# Calculated band gap and ionisation energy across films that contain selenium

The table lists 11 films that contain selenium. For each one it gives the band gap and ionisation energy. All values were calculated with PBE in GPAW. The structures themselves were not relaxed here. That was done before, with PBEsol.

```
crystal          crystal structure    film  band gap (eV)  ionisation energy (eV)
BeCdSeS(11-20)                 R3m   7.7 Å          2.323                    6.03
MgCd3Se2S2(010)                 Cm   4.2 Å          2.517                    6.02
Zn5SeS4(010)                    Cm   5.7 Å          2.343                    5.92
MgGeSe3(11-20)                 R3c   6.6 Å          1.250                    5.80
ZnSe(10-10)               wurtzite  13.8 Å          1.721                    5.65
Zn2HgTe2Se(100)               Imm2   4.3 Å          1.724                    5.22
Hg2TeSe(010)                Pmc2_1   7.7 Å          0.509                    4.83
Pb3TeSe2(010)               P2_1/m   8.8 Å          0.930                    4.70
BiSbSe3(010)                    Cc  11.2 Å          0.891                    4.66
Sb2Te2Se(010)                 C2/m   8.4 Å          0.460                    4.50
KNaSe(110)            half-Heusler  12.9 Å          1.855                    3.96
```

The ionisation energy ranges from 3.96 eV for KNaSe(110) up to 6.03 eV for BeCdSeS(11-20). In most cases, the crystal with the higher ionisation energy also has the larger band gap. Not every crystal fits. Hg2TeSe(010) has a higher ionisation energy than KNaSe(110), 4.83 eV against 3.96 eV. Yet its band gap is smaller, 0.509 eV against 1.855 eV. A further case involves MgGeSe3(11-20) and Zn2HgTe2Se(100). With an ionisation energy of 5.80 eV, MgGeSe3(11-20) is ahead of Zn2HgTe2Se(100), which has 5.22 eV. But the band gap of MgGeSe3(11-20) comes to 1.250 eV, and that of Zn2HgTe2Se(100) to 1.724 eV. So the band gap of MgGeSe3(11-20) is smaller. 3 crystals in the table contain sulfur. Their mean ionisation energy is 5.99 eV. For the rest, it is 4.92 eV.